**Mean nearest-neighbour distance and minimum optical phonon frequency of crystals that contain tungsten**

The following values of mean nearest-neighbour distance and minimum optical phonon frequency were obtained by calculation for 11 crystals that contain tungsten. All calculations used PET-MAD-S 1.6 as implemented in UPET 0.3.1.

```json
[
  {"crystal": "Li2HfWS6 (R3)", "mean nearest-neighbour distance (Å)": 2.3579, "min. optical phonon at Γ (cm⁻¹)": 70.65},
  {"crystal": "Ta2NbAl12W (Pmmm)", "mean nearest-neighbour distance (Å)": 2.6989, "min. optical phonon at Γ (cm⁻¹)": 103.07},
  {"crystal": "TiNb5W2C4 (Pm)", "mean nearest-neighbour distance (Å)": 2.1480, "min. optical phonon at Γ (cm⁻¹)": 92.90},
  {"crystal": "W2SiB (P-6m2)", "mean nearest-neighbour distance (Å)": 2.3343, "min. optical phonon at Γ (cm⁻¹)": 156.62},
  {"crystal": "Nb2W3 (I4/mmm)", "mean nearest-neighbour distance (Å)": 2.7729, "min. optical phonon at Γ (cm⁻¹)": 93.72},
  {"crystal": "PtWGe2 (Heusler)", "mean nearest-neighbour distance (Å)": 2.6934, "min. optical phonon at Γ (cm⁻¹)": 127.42},
  {"crystal": "W2Mo3N5 (P-6m2)", "mean nearest-neighbour distance (Å)": 2.1573, "min. optical phonon at Γ (cm⁻¹)": 44.76},
  {"crystal": "Ta2NbWO8 (Imm2)", "mean nearest-neighbour distance (Å)": 1.9925, "min. optical phonon at Γ (cm⁻¹)": 112.03},
  {"crystal": "WCS (C2/m)", "mean nearest-neighbour distance (Å)": 2.0451, "min. optical phonon at Γ (cm⁻¹)": 80.07},
  {"crystal": "TiWMoC2 (R3m)", "mean nearest-neighbour distance (Å)": 2.1084, "min. optical phonon at Γ (cm⁻¹)": 92.18},
  {"crystal": "Ba3WSe6 (Fm-3m)", "mean nearest-neighbour distance (Å)": 2.8168, "min. optical phonon at Γ (cm⁻¹)": -75.67}
]
```

The values of the mean nearest-neighbour distance and of the minimum optical phonon frequency appear unrelated in this table. Of all entries, Ba3WSe6 has the largest mean nearest-neighbour distance (2.8168 Å) and Ta2NbWO8 the smallest (1.9925 Å).

In the phonon data tabulated below, imaginary frequencies appear with a negative sign. A structure with such a frequency is not stable in this form.